The table lists minimum direct gap and volume per atom for 12 crystals that contain zinc. All values were obtained from PBEsol calculations in Quantum ESPRESSO.

| crystal | minimum direct gap (eV) | volume per atom (Å³) |
|---|---|---|
| VZn3N3 (P6_3/mmc) | 0.5 | 11.8 |
| Zn3SeS2 (P6_3mc) | 1.6 | 20.2 |
| MgZnCdO3 (P-3m1) | 1.0 | 10.7 |
| ZnSO4 (I-4) | 5.2 | 15.0 |
| ZnCdPbSe3 (P3m1) | 1.3 | 28.9 |
| Zn2SnO4 (Cmmm) | 0.8 | 11.7 |
| ZnCd2Se2S (Cm) | 0.7 | 25.0 |
| Zn5CdO6 (P3m1) | 0.2 | 12.4 |
| Mg3Zn2HgO6 (C2) | 0.9 | 12.6 |
| ZnO (R3m) | 0.7 | 11.8 |
| Li2Zn3Te4 (P-43m) | 1.4 | 25.9 |
| ZnBe2H6 (C222) | 5.3 | 9.7 |

Across these crystals, minimum direct gap does not follow volume per atom in any evident way.